### Crystals of space group P4_2/mnm that contain oxygen and their calculated maximum zone-centre phonon frequency without LO shift, electronic permittivity, lattice parameter a and effective hole mass

Below are calculated values of the maximum zone-centre phonon frequency without LO shift, electronic permittivity, lattice parameter a and effective hole mass for 6 crystals of space group P4_2/mnm that contain oxygen, obtained with PBEsol in Quantum ESPRESSO.

```json
[
  {"crystal": "TiO2", "max. phonon at Γ, no LO shift (cm⁻¹)": 795.98, "electronic relative permittivity": 7.876, "a (Å)": 4.59, "hole mass (mₑ)": 2.92},
  {"crystal": "HfO2", "max. phonon at Γ, no LO shift (cm⁻¹)": 795.20, "electronic relative permittivity": 4.656, "a (Å)": 4.82, "hole mass (mₑ)": 2.01},
  {"crystal": "MgTa2O6", "max. phonon at Γ, no LO shift (cm⁻¹)": 879.05, "electronic relative permittivity": 5.139, "a (Å)": 4.72, "hole mass (mₑ)": 1.96},
  {"crystal": "MgO", "max. phonon at Γ, no LO shift (cm⁻¹)": 601.16, "electronic relative permittivity": 2.989, "a (Å)": 5.51, "hole mass (mₑ)": 1.95},
  {"crystal": "ZrO2", "max. phonon at Γ, no LO shift (cm⁻¹)": 768.40, "electronic relative permittivity": 5.138, "a (Å)": 4.85, "hole mass (mₑ)": 1.95},
  {"crystal": "BeO", "max. phonon at Γ, no LO shift (cm⁻¹)": 974.73, "electronic relative permittivity": 3.035, "a (Å)": 4.61, "hole mass (mₑ)": 1.21}
]
```

The electronic permittivity and the effective hole mass broadly rise together: a higher electronic permittivity usually comes with a larger effective hole mass. A counterexample is MgTa2O6, whose electronic permittivity (5.139) is higher than that of HfO2 (4.656) but whose effective hole mass (1.96 mₑ) is smaller than the value for HfO2 (2.01 mₑ).